Computed band gaps for crystals that contain silicon

The table below collects the band gaps for 9 crystals that contain silicon, computed with WC in GPAW. These calculations start from structures relaxed earlier with another method, namely PBEsol. The mean atomic mass column isn't a calculated result, since it simply follows from the formula.

```
crystal      structure  band gap (eV)  mean atomic mass (u)
Si2Ge5Sn2Pb         C2          0.000                  86.4
Co2Pd2Si5Ge       P4mm          0.000                  54.4
ZrTiSi2O8           Pm          4.204                  26.9
SiSn3O8           P2/m          1.375                  42.7
YAl2Si2          P-3m1          0.000                  39.8
SiO2          P4_32_12          5.809                  20.0
ZnSiAs2          I-42d          1.062                  60.8
PdPtSi2         Pmn2_1          0.000                  89.4
Si7Ge9              Pm          0.155                  53.1
```

Averaging the band gap over the 3 crystals that contain oxygen gives 3.796 eV. Over the others it gives 0.203 eV. On the whole, mean atomic mass and band gap pull in opposite directions, in the sense that crystals whose mean atomic mass is higher mostly have a smaller band gap. Not every pair fits. With 60.8 u, ZnSiAs2 has a higher mean atomic mass than YAl2Si2 (39.8 u), and still its band gap of 1.062 eV is larger than that of YAl2Si2, 0.000 eV.